Minimum optical phonon frequency, elastic constant C13 and elastic constant C12 in a set of crystals that contain tin

I used UPET 0.3.1 with PET-OMat-S to calculate the minimum optical phonon frequency, elastic constant C13 and elastic constant C12 of 8 crystals that contain tin, and the table lists the results.

<table>
<tr><th>crystal</th><th>structure</th><th>min. optical phonon at Γ (cm⁻¹)</th><th>C13 (GPa)</th><th>C12 (GPa)</th></tr>
<tr><td>Ni4CuAuSn2</td><td>R-3m</td><td>67</td><td>99.7</td><td>120</td></tr>
<tr><td>Au3Pd3Sn2</td><td>R3m</td><td>33</td><td>91.3</td><td>108</td></tr>
<tr><td>NiCuSn</td><td>P3m1</td><td>88</td><td>94.3</td><td>88</td></tr>
<tr><td>TiVSnC</td><td>P3m1</td><td>40</td><td>63.9</td><td>84</td></tr>
<tr><td>GeSn4C3</td><td>P-4m2</td><td>60</td><td>67.2</td><td>49</td></tr>
<tr><td>CdSnTeS</td><td>P4/mmm</td><td>-116</td><td>21.3</td><td>43</td></tr>
<tr><td>Si9Ge2Sn3</td><td>R3m</td><td>14</td><td>50.5</td><td>36</td></tr>
<tr><td>PtSnS4</td><td>P-4m2</td><td>50</td><td>29.7</td><td>17</td></tr>
</table>

Of the crystals in the table, NiCuSn has the highest minimum optical phonon frequency (88 cm⁻¹) and CdSnTeS the lowest (-116 cm⁻¹). A higher elastic constant C13 usually goes together with a higher minimum optical phonon frequency in this table. Compared with PtSnS4, Au3Pd3Sn2 has a higher elastic constant C13, 91.3 GPa against 29.7 GPa. Its minimum optical phonon frequency, however, is lower: 33 cm⁻¹ for Au3Pd3Sn2 and 50 cm⁻¹ for PtSnS4. As is customary, imaginary phonon frequencies appear in this table with a negative sign. A structure that has one is not stable in its present form.